# Calculated density and volume per atom for crystals of three elements

Here are 13 crystals of three elements with their density and volume per atom, calculated with r2SCAN using the unnamed plane-wave code.

| crystal | density (g/cm³) | volume per atom (Å³) |
|---|---|---|
| Zr2HfN3 (Cm) | 9.36 | 11.9 |
| TiMoSi4 (F222) | 5.19 | 13.7 |
| KBiS2 (Imma) | 4.92 | 26.4 |
| Y2InCu (P4/mmm) | 6.13 | 24.1 |
| MnFe2Si (Heusler) | 7.58 | 10.7 |
| ZnSiBi2 (I-42d) | 6.94 | 30.6 |
| TaPtMo2 (P4_2/mmc) | 14.68 | 16.1 |
| InAlN2 (P-3m1) | 5.62 | 12.6 |
| MnGaCo2 (Heusler) | 8.81 | 11.4 |
| ScAl3C3 (P6_3/mmc) | 3.32 | 11.6 |
| Ga3AlN4 (Cm) | 5.45 | 11.1 |
| BaMo6S8 (R-3) | 5.36 | 20.0 |
| LiTi3O4 (Cmmm) | 4.90 | 9.1 |

The volume per atom and the density don't seem to be related in any clear way here. To get the density, I divide the mean atomic mass (in u) by the volume per atom (in Å³) and multiply by 1.6605, which gives g/cm³.